The table lists the maximum gap near the Fermi level and maximum atomic spin moment of 12 point defects in crystals that contain lithium, calculated with LDA in Quantum ESPRESSO.

```
crystal,crystal structure,defect,max. gap near the Fermi level (eV),max. spin moment of an atom (μB)
Li7TaO6,R3,7.14% Ni,0.87,0.893
LiNbO3,R3c,"F interstitial, cell of 41 atoms",2.21,0.361
Li2MnO3,C2/m,"Pt-doped, cell of 36 atoms",0.74,2.577
Li2TaSbO6,R3,"Sb vacancy, cell of 39 atoms",2.27,0.768
Li2Si2O5,Ccc2,"N-doped, cell of 36 atoms",4.09,0.442
RbLiO,P6_3/mmc,"Ni-doped, cell of 24 atoms",0.58,0.793
Li2NbBiO6,R3,"Zr-doped, cell of 40 atoms",1.78,0.115
LiAsO3,R-3,"Li vacancy, cell of 39 atoms",3.76,0.073
LiGaO2,R-3m,"Li vacancy, cell of 27 atoms",4.27,0.095
Li5AgCl6,C2/m,"Li vacancy (site 3 of 3), cell of 23 atoms",3.68,0.190
NaLiNb2O6,R3,"Nb vacancy (site 1 of 2), cell of 39 atoms",1.68,0.132
Li3FeF6,P-31m,"Ni-doped, cell of 30 atoms",1.22,3.759
```

Where the maximum atomic spin moment is larger, the maximum gap near the Fermi level is mostly smaller. The tendency fails for N-doped Li2Si2O5 compared with Zr-doped Li2NbBiO6: maximum atomic spin moment 0.442 μB against 0.115 μB, yet maximum gap near the Fermi level 4.09 eV against 1.78 eV, so its maximum gap near the Fermi level is larger despite its larger maximum atomic spin moment. Ni-doped Li3FeF6 has the largest maximum atomic spin moment in the table (3.759 μB), the Li vacancy in LiAsO3 the smallest maximum atomic spin moment (0.073 μB).